**Results for crystals of two elements: formation energy, mean nearest-neighbour distance and lattice thermal conductivity at 300 K**

The table lists the calculated formation energy, mean nearest-neighbour distance and lattice thermal conductivity at 300 K of 11 crystals of two elements. All values were obtained with PET-OMat-S in UPET.

| crystal | formation energy (eV/atom) | mean nearest-neighbour distance (Å) | lattice thermal conductivity at 300 K (W/(m K)) |
|---|---|---|---|
| BP (R-3m) | -0.33 | 1.8686 | 353 |
| RuAs2 (Pnnm) | -0.36 | 2.4670 | 27 |
| AlP (P4_2/mnm) | -0.57 | 2.3678 | 40 |
| SiGe (zinc blende) | 0.03 | 2.4250 | 115 |
| AlSb (zinc blende) | -0.15 | 2.6977 | 38 |
| InN (wurtzite) | 0.03 | 2.1844 | 111 |
| BP (zinc blende) | -0.42 | 1.9684 | 409 |
| Na2Te (antifluorite) | -0.95 | 3.1763 | 3 |
| Si5Ge3 (P-43m) | 0.02 | 2.3959 | 79 |
| AlP (zinc blende) | -0.63 | 2.3849 | 91 |
| SnS2 (Fd-3m) | -0.38 | 2.6017 | 5 |

With 409 W/(m K), BP (zinc blende) has the highest lattice thermal conductivity at 300 K of all crystals in the table, whereas the lattice thermal conductivity at 300 K of Na2Te is lowest, at 3 W/(m K). In general, a higher lattice thermal conductivity at 300 K is accompanied by a smaller mean nearest-neighbour distance. This trend is not followed by SiGe and AlP (P4_2/mnm). For SiGe, the lattice thermal conductivity at 300 K is 115 W/(m K) and the mean nearest-neighbour distance is 2.4250 Å, while for AlP (P4_2/mnm) they are 40 W/(m K) and 2.3678 Å. Thus the lattice thermal conductivity at 300 K of SiGe is higher, but its mean nearest-neighbour distance is larger. The mean lattice thermal conductivity at 300 K amounts to 223 W/(m K) for the 4 crystals that contain phosphorus and to 54 W/(m K) for all other crystals in the table.